### Change in volume per atom, distance to the site's neighbours and substitution energy of antimony-doped crystals that contain tin

For 12 antimony-doped crystals that contain tin, the table gives change in volume per atom, distance to the site's neighbours and substitution energy. The values come from MACE-MPA-0 calculations run in MACE.

```
crystal	crystal structure	defect	change in volume (%)	mean distance to neighbours (Å)	substitution energy (eV)
SnSiO4	Cmmm	Sb-doped, cell of 24 atoms	0.81	2.034	1.401
CuAuSnBi	P3m1	Sb-doped, cell of 36 atoms	0.09	2.877	0.100
Si2Ge3Sn5	R3m	Sb-doped, cell of 30 atoms	0.09	2.830	0.043
HfSn3S8	R-3m	Sb-doped, cell of 24 atoms	0.63	2.610	0.723
Si2Ge3Sn	Cm	Sb-doped, cell of 36 atoms	1.30	2.630	0.400
Ti2SnC	P6_3/mmc	Sb-doped, cell of 32 atoms	-0.11	3.072	-0.059
Si3SnO8	Pmmm	Sb-doped, cell of 36 atoms	5.13	1.978	4.982
AuSn2	Pbca	Sb-doped, cell of 24 atoms	0.15	2.870	0.061
AuSn	NiAs type	Sb-doped, cell of 32 atoms	0.20	2.929	0.210
Zr3Sn	Pm-3n	Sb-doped, cell of 32 atoms	-0.19	3.120	-0.299
GeSn3O8	Cmmm	Sb-doped, cell of 24 atoms	1.25	2.046	1.037
Si5Sn	P2/m	Sb-doped, cell of 24 atoms	-0.23	2.652	0.071
```

As a rule, the entries with a larger distance to the site's neighbours are those with a lower substitution energy. Compare Sb-doped AuSn with Sb-doped Si2Ge3Sn5. Sb-doped AuSn has the larger distance to the site's neighbours, 2.929 Å against 2.830 Å, and still its substitution energy of 0.210 eV is higher than the 0.043 eV of Sb-doped Si2Ge3Sn5. The highest substitution energy in the table belongs to Sb-doped Si3SnO8, at 4.982 eV, and the lowest to Sb-doped Zr3Sn, at -0.299 eV. These are neutral defects, and their energies take the pure elements as the source and sink of atoms.